For 15 crystals with the Heusler structure, the Fermi velocity and density of states near the Fermi level were calculated with WC using FLEUR, and the results are collected in the following table. All calculations start from structures relaxed earlier with r2SCAN. The mean atomic mass in the table is not a result of the calculations but follows from the formula.

| crystal | mean atomic mass (u) | mean Fermi velocity (×10⁵ m/s) | DOS within 0.2 eV of the Fermi level (states/eV per atom) |
|---|---|---|---|
| LiInAg2 | 84 | 12.39 | 0.3 |
| Cu2AuSn | 111 | 10.80 | 0.3 |
| YTlAu2 | 172 | 8.46 | 0.5 |
| Al2RhRu | 64 | 8.08 | 0.3 |
| Mg2PdPt | 88 | 7.75 | 0.4 |
| NiCu2Sn | 76 | 7.46 | 0.4 |
| ScInAu2 | 138 | 7.22 | 0.5 |
| LiPd2Ge | 73 | 7.06 | 0.5 |
| MnCo2Sn | 73 | 5.14 | 0.3 |
| MnCo2Pb | 95 | 4.88 | 0.4 |
| TiZnPt2 | 126 | 4.54 | 0.7 |
| TiZnAg2 | 82 | 4.16 | 0.5 |
| CoCu2Sn | 76 | 3.69 | 0.8 |
| Ta2NbIr | 162 | 3.52 | 0.5 |
| MnInCo2 | 72 | 1.89 | 1.0 |

- LiInAg2 has the highest Fermi velocity in the table, 12.39 ×10⁵ m/s, and MnInCo2 the lowest Fermi velocity, 1.89 ×10⁵ m/s.
- A tendency can be seen for the Fermi velocity to be lower in crystals whose density of states near the Fermi level is higher.
- An exception to the tendency is found in YTlAu2 and MnCo2Sn, where the density of states near the Fermi level is higher for YTlAu2 (0.5 states/eV per atom versus 0.3 states/eV per atom) while the Fermi velocity of YTlAu2 is higher (8.46 ×10⁵ m/s versus 5.14 ×10⁵ m/s).
- Further, the Fermi velocity of ScInAu2 (7.22 ×10⁵ m/s) is higher than that of MnCo2Pb (4.88 ×10⁵ m/s), even though ScInAu2 has the higher density of states near the Fermi level of the two, with 0.5 states/eV per atom against 0.4 states/eV per atom.
- The 4 crystals that contain cobalt have a mean Fermi velocity of 3.90 ×10⁵ m/s, the others one of 7.40 ×10⁵ m/s.